## On the band gaps on the k-point mesh of crystals that contain iron

The following table contains the band gaps on the k-point mesh of 17 crystals that contain iron. These values were obtained by calculation with r2SCAN, run in VASP. The crystal structures had been relaxed with PBE+U before these calculations were made. Gaps under 0.1 eV are given as zero. The mean atomic mass did not come from the calculations. It was obtained directly from the formula of each crystal.

```
crystal      structure  mean atomic mass (u)  gap on the k-point mesh (eV)
Ba4In2Fe2O9       Fmmm                 60.86                           1.6
Ho2FeTcO6         I4/m                 57.87                           0.6
NaTlFeO3          Fddd                 55.20                           0.0
Ta2Zn2Fe2O9         C2                 49.89                           0.7
TbFe2SnO6         Amm2                 48.53                           0.0
TmFeGe2O7         C2/m                 43.82                           2.0
Sr2Fe2GeO7        P2_1                 39.30                           2.3
CsTiFeF6          Imma                 38.96                           0.4
Zr2Fe3CoO8        C2/c                 38.35                           0.2
Fe3BiF12         Im-3m                 37.78                           1.5
NaFeSnO4        Pmc2_1                 37.36                           1.1
MnFe2O3           Cmmm                 35.77                           0.0
TiFeRuO5           P-1                 35.60                           0.0
ZnCrFeO4          Imma                 33.89                           0.9
Cr8Fe3CoO16      P-4m2                 32.09                           0.0
Li3CdFe4O8        C2/m                 30.29                           0.0
Li2FeOF3          P4_1                 20.39                           2.1
```

Knowing the mean atomic mass of a crystal in this table gave little indication of its band gap on the k-point mesh. For Zr2Fe3CoO8 and Fe3BiF12, the mean atomic mass was close (38.35 u and 37.78 u), whereas the band gap on the k-point mesh was not: 0.2 eV for Zr2Fe3CoO8 and 1.5 eV for Fe3BiF12.